## A table of surface energy and mean nearest-neighbour distance for films with (110) faces

For 9 films with (110) faces, the surface energy and mean nearest-neighbour distance were computed with PET-OMat-S in UPET, and the results appear in the table.

```
crystal        crystal structure    film  surface energy (J/m²)  mean nearest-neighbour distance (Å)
K2BrCl(110)               P4/mmm  13.1 Å                   0.10                                3.221
Cs2Te3(110)               Cmc2_1  20.6 Å                   0.09                                3.224
Mg2ZnAg(110)             Heusler   9.4 Å                   0.69                                2.849
MoSi2(110)                I4/mmm   9.1 Å                   1.97                                2.552
Fe5Ni4Pt(110)             P4/mmm   5.4 Å                   2.34                                2.484
Nb2Cr2CN(110)               P4mm   6.4 Å                   1.62                                2.023
K3GaP2(110)                 C2/c  21.8 Å                   0.19                                2.723
Ta8Co(110)                I4/mmm  13.5 Å                   2.44                                2.762
In4Au(110)                  Ccce   5.6 Å                   0.35                                2.836
```

At one end of the range was Cs2Te3(110), with a mean nearest-neighbour distance of 3.224 Å. At the other was Nb2Cr2CN(110), with 2.023 Å. The surface energy and the mean nearest-neighbour distance tended to move in opposite directions in this table. A counterexample came from Ta8Co(110) and Nb2Cr2CN(110): with 2.44 J/m² the surface energy of Ta8Co(110) was higher than the 1.62 J/m² of Nb2Cr2CN(110), but its mean nearest-neighbour distance of 2.762 Å was larger than 2.023 Å.